Calculations with PBE in CP2K provided the densities of states at the Fermi level of 8 crystals of space group P4/mmm that contain oxygen, which are listed in the table below. Structural relaxation preceded these calculations and was performed with PBEsol. The mean atomic mass follows from the chemical formula, so it does not depend on the calculations.

```
crystal    DOS at the Fermi level (states/eV per atom)  mean atomic mass (u)
Pb2BiPO6                                         0.149                    75
Pb2BiAsO6                                        0.173                    79
VPb2AsO6                                         0.224                    64
VPb2SbO6                                         0.246                    68
BaSrNb2O6                                        0.247                    51
La2TiGaO6                                        0.300                    49
HfNbPb2O6                                        0.401                    78
SrHf3O6                                          0.547                    72
```

Here the density of states at the Fermi level varies without clear regard to the mean atomic mass. A mean density of states at the Fermi level of 0.239 states/eV per atom is found for the 5 crystals that contain lead, compared with 0.365 states/eV per atom for the rest.